Minimum optical phonon frequency, bulk modulus and maximum zone-centre phonon frequency without LO shift of crystals that contain gallium

For this part of the report we calculated the minimum optical phonon frequency, bulk modulus and maximum zone-centre phonon frequency without LO shift of 9 crystals that contain gallium using PBE+D3 in SIESTA, and the results are collected in the table. Only the mean atomic mass is not a calculated result here. It follows from the formula alone.

```
crystal            min. optical phonon at Γ (cm⁻¹)  mean atomic mass (u)  bulk modulus (GPa)  max. phonon at Γ, no LO shift (cm⁻¹)
Al2GaIn2Sb5 (R3m)                             27.6                 96.21                47.1                                 318.6
AlGa2InSb4 (P3m1)                             29.0                 96.04                46.8                                 316.4
GaIn4As2P3 (R3m)                              32.4                 77.18                58.7                                 326.1
AlGaIn2Sb4 (Cm)                               37.2                101.67                45.9                                 306.1
GaInSe2 (R3m)                                 47.0                 85.62                30.2                                 267.9
AlGaSbAs (P3m1)                               49.7                 73.35                58.4                                 323.6
GaInS2 (R3m)                                  59.1                 62.17                31.2                                 325.9
AlGaSbP (P3m1)                                60.0                 62.36                62.8                                 377.2
GaN (wurtzite)                               142.3                 41.87               184.8                                 664.7
```

The highest bulk modulus we found belongs to GaN, at 184.8 GPa. The lowest belongs to GaInSe2, at 30.2 GPa. In general, the maximum zone-centre phonon frequency without LO shift and the bulk modulus go up together, although not in every case. This does not hold for GaInS2 and Al2GaIn2Sb5, though: the maximum zone-centre phonon frequency without LO shift of GaInS2 is higher (325.9 cm⁻¹ compared with 318.6 cm⁻¹), yet its bulk modulus is lower than that of Al2GaIn2Sb5 (31.2 GPa compared with 47.1 GPa).

One limitation is that calculations like this say nothing about whether each crystal can be made. Some are so far only on paper.